# Table of elastic constant C11, lattice parameter a and density for crystals of space group Pm-3m that contain nitrogen

For 7 crystals of space group Pm-3m that contain nitrogen, the table gives the elastic constant C11, lattice parameter a and density. The values come from calculations with GFN1-xTB, carried out in tblite.

| crystal | C11 (GPa) | a (Å) | density (g/cm³) |
|---|---|---|---|
| Ti4C3N | 450.5 | 4.260 | 5.19 |
| Ti4CN3 | 400.8 | 4.217 | 5.44 |
| V4C3N | 394.8 | 4.106 | 6.09 |
| V4CN3 | 320.1 | 4.071 | 6.35 |
| TiGa3N4 | 225.3 | 4.303 | 6.53 |
| ScGa3N4 | 245.4 | 4.276 | 6.59 |
| TiIn3N4 | 295.2 | 4.581 | 7.74 |

The density ranges from 5.19 g/cm³ for Ti4C3N to 7.74 g/cm³ for TiIn3N4. The elastic constant C11 and the density broadly run in opposite directions. One exception is TiIn3N4. Its elastic constant C11 of 295.2 GPa exceeds the 225.3 GPa of TiGa3N4, but its density (7.74 g/cm³) is higher than that of TiGa3N4 (6.53 g/cm³). The 4 crystals that contain carbon have a mean density of 5.77 g/cm³. The others average 6.95 g/cm³.